## Table of energy above the bulk, work function and band gap for single layers that contain tellurium

For 9 single layers that contain tellurium I calculated the energy above the bulk, work function and band gap with rVV10, using VASP 6.6.1, and collected the results below.

| crystal | energy above the bulk (J/m²) | work function (eV) | band gap (eV) |
|---|---|---|---|
| VNi3Te8 | 0.60 | 4.78 | 0.00 |
| CrTe2 | 0.57 | 5.31 | 0.00 |
| NbWTe4 | 0.50 | 5.06 | 0.00 |
| VCr2Te4Se2 | 0.50 | 5.12 | 0.00 |
| Zr2TiWTe8 | 0.47 | 4.81 | 0.00 |
| MnFeP2Te6 | 0.45 | 4.67 | 0.00 |
| TaSnTe4 | 0.43 | 5.19 | 0.00 |
| TiVP2Te6 | 0.41 | 4.54 | 0.00 |
| HfSnTe2Se2 | 0.36 | 5.63 | 0.00 |

The highest energy above the bulk belongs to VNi3Te8 (0.60 J/m²), the lowest to HfSnTe2Se2 (0.36 J/m²). Work function and energy above the bulk show no clear connection in this set of crystals.